# Screening crystals with the half-Heusler structure by elastic constant C11, shear modulus, transverse speed of sound and density

The table below lists the elastic constant C11, shear modulus, transverse speed of sound and density of 6 crystals with the half-Heusler structure, calculated with SevenNet-0+D3(BJ) in SevenNet 0.13.0.

```json
[
  {"crystal": "TiNiSi", "C11 (GPa)": 228.17, "shear modulus (GPa)": 43.00, "transverse speed of sound (km/s)": 2.839, "density (g/cm³)": 5.34},
  {"crystal": "TiNiGe", "C11 (GPa)": 211.72, "shear modulus (GPa)": 34.33, "transverse speed of sound (km/s)": 2.260, "density (g/cm³)": 6.72},
  {"crystal": "TiNiSn", "C11 (GPa)": 186.16, "shear modulus (GPa)": 28.94, "transverse speed of sound (km/s)": 1.979, "density (g/cm³)": 7.39},
  {"crystal": "HfPdGe", "C11 (GPa)": 157.82, "shear modulus (GPa)": 18.20, "transverse speed of sound (km/s)": 1.308, "density (g/cm³)": 10.64},
  {"crystal": "ZrPdGe", "C11 (GPa)": 158.47, "shear modulus (GPa)": 18.01, "transverse speed of sound (km/s)": 1.511, "density (g/cm³)": 7.89},
  {"crystal": "TiPdGe", "C11 (GPa)": 147.37, "shear modulus (GPa)": 10.24, "transverse speed of sound (km/s)": 1.177, "density (g/cm³)": 7.39}
]
```

TiNiSi and HfPdGe mark the lower and upper limits of the density, with 5.34 g/cm³ and 10.64 g/cm³ respectively. There is a general trend for the density to fall as the transverse speed of sound rises, although it does not hold for every crystal. The rule does not hold for every pair. Although ZrPdGe has the higher transverse speed of sound (1.511 km/s, compared with 1.177 km/s for TiPdGe), its density of 7.89 g/cm³ is higher than the 7.39 g/cm³ of TiPdGe. The density grows steadily as we move down the group in TiPdGe 7.39 g/cm³, ZrPdGe 7.89 g/cm³, HfPdGe 10.64 g/cm³. Averaged over the 3 crystals that contain palladium, the density is 8.64 g/cm³. For the remaining crystals the mean is 6.48 g/cm³.